### Band gaps of crystals that contain antimony

The calculations cover 10 crystals that contain antimony. They were run with r2SCAN+SOC in VASP. The table collects the resulting band gaps. The atomic positions and cells had already been relaxed with PBE. The mean atomic mass follows from the formula, not from the calculations.

| crystal | band gap (eV) | mean atomic mass (u) |
|---|---|---|
| Cs2Mg2BiSb (P4mm) | 0.672 | 107.5 |
| GaSb (zinc blende) | 0.000 | 95.7 |
| GaSb (wurtzite) | 0.000 | 95.7 |
| Sn3Sb5 (P4mm) | 0.000 | 120.6 |
| InSb (zinc blende) | 0.000 | 118.3 |
| Rb2Mg2BiSb (P4mm) | 0.757 | 91.7 |
| K2Mg2BiSb (P4mm) | 0.906 | 76.3 |
| Al2SbP (P-4m2) | 0.796 | 51.7 |
| AlSb (zinc blende) | 1.315 | 74.4 |
| PdPtSbI (P3m1) | 0.000 | 137.5 |

Crystals with a higher mean atomic mass mostly have a smaller band gap. This is a tendency, not a strict rule. An exception appears with Cs2Mg2BiSb and GaSb (zinc blende). Of the two, Cs2Mg2BiSb has the higher mean atomic mass: 107.5 u versus 95.7 u. Its band gap, however, is larger: 0.672 eV versus 0.000 eV.